Results for crystals of space group R3m: maximum zone-centre phonon frequency without LO shift, minimum optical phonon frequency and volume per atom

This section reports calculated values of the maximum zone-centre phonon frequency without LO shift, minimum optical phonon frequency and volume per atom for 17 crystals of space group R3m. All calculations were carried out in MACE at the MACE-MPA-0 level.

```
crystal	max. phonon at Γ, no LO shift (cm⁻¹)	min. optical phonon at Γ (cm⁻¹)	volume per atom (Å³)
ZrAlCN	622.06	160.19	11.12
CaMgSO	362.84	129.40	15.93
CdSiN2	978.98	118.90	12.57
NbWSiC	430.93	96.93	13.40
Hf2Ti2N3	547.78	82.09	12.05
TaNb2MoC3	593.72	80.01	12.14
LiFe6SiGe3	461.61	78.96	12.68
Fe3GeSn	225.46	78.02	15.04
MgAlGa3CdS8	380.13	62.84	20.00
Al2BiSb	266.64	49.19	31.45
Li2AlAuAs2	378.48	40.91	18.82
SiGe6Sn3	327.53	35.02	26.40
SiSn	395.15	35.00	27.34
In4CdAs4Te	211.80	22.84	31.03
YGa3B3	927.35	-67.81	17.00
Mg4Se3O	532.72	-135.37	23.32
Hf3CO8	1048.18	-180.42	23.69
```

The highest minimum optical phonon frequency in the table belongs to ZrAlCN (160.19 cm⁻¹), whereas the lowest minimum optical phonon frequency is found for Hf3CO8 (-180.42 cm⁻¹). Crystals with a higher minimum optical phonon frequency tend to have a smaller volume per atom, although the relation is not strict. A counterexample is provided by Al2BiSb and YGa3B3. The former has the higher minimum optical phonon frequency, 49.19 cm⁻¹ as opposed to -67.81 cm⁻¹, but the larger volume per atom, 31.45 Å³ as opposed to 17.00 Å³. Separating out the 3 crystals that contain oxygen gives a mean minimum optical phonon frequency of -62.13 cm⁻¹ for this subset and 62.36 cm⁻¹ for the others.

Negative entries in the phonon frequency table represent imaginary frequencies. Their presence shows that the structure, as given, is not stable.